The following table gives calculated values of the volume per atom, formation energy, density and minimum direct gap for 9 crystals of space group Cm. All calculations were carried out with PBEsol in CP2K 2026.2.

```
crystal	volume per atom (Å³)	formation energy (eV/atom)	density (g/cm³)	minimum direct gap (eV)
InBi3Te5Se	32.56	-0.2450	7.44	0.638
Ga3InO6	11.49	-1.7095	6.07	1.295
SiGe3	22.80	0.0112	4.48	0.268
AlGaIn2S5O	19.15	-0.8828	4.36	0.673
Al2GaSbAs2	25.39	-0.2541	4.31	0.620
Sc3AlO6	11.20	-3.4007	3.82	3.788
Al3Ga2InP6	21.38	-0.4611	3.37	1.634
KPH2SeO3	14.83	-1.5305	2.79	3.805
KPH2SO3	14.21	-1.5973	2.22	4.591
```

As a tendency, the density decreased across the table as the minimum direct gap increased. This did not hold for Ga3InO6 and Al2GaSbAs2. The minimum direct gap of Ga3InO6 was larger (1.295 eV against 0.620 eV), while its density was higher (6.07 g/cm³ against 4.31 g/cm³).

The density ranged from 2.22 g/cm³ for KPH2SO3 to 7.44 g/cm³ for InBi3Te5Se. Splitting the table into the 3 crystals that contain phosphorus and the rest gave mean values of the density of 2.79 g/cm³ and 5.08 g/cm³, respectively.